Using VASP with BEEF-vdW, I obtained net spin moment per atom and density of states near the Fermi level for 9 crystals of three elements. These are listed in the table. The crystal structures were relaxed beforehand with PBEsol.

\begin{tabular}{lrrr}
\hline
crystal & structure & net moment per atom (μB) & DOS within 0.2 eV of the Fermi level (states/eV per atom) \\
\hline
MnAlCo2 & Heusler & 1.01 & 0.51 \\
MnAlPt & P6\_3/mmc & 1.12 & 0.58 \\
GaCo4Ni3 & P4/mmm & 0.96 & 1.19 \\
NdAl2Ni & Cmcm & 0.93 & 1.10 \\
InFe6Si & R-3m & 1.44 & 0.80 \\
Fe6SiSn & R-3m & 1.36 & 0.75 \\
Fe6SiPb & R-3m & 1.44 & 0.82 \\
GaFe3Co4 & P4/mmm & 1.77 & 0.52 \\
MnRu3Ge4 & R3 & 0.34 & 0.70 \\
\hline
\end{tabular}

The largest value of density of states near the Fermi level in this set, 1.19 states/eV per atom, is that of GaCo4Ni3. The smallest, 0.51 states/eV per atom, is that of MnAlCo2. Within this set, the density of states near the Fermi level does not follow the net spin moment per atom in any recognizable manner.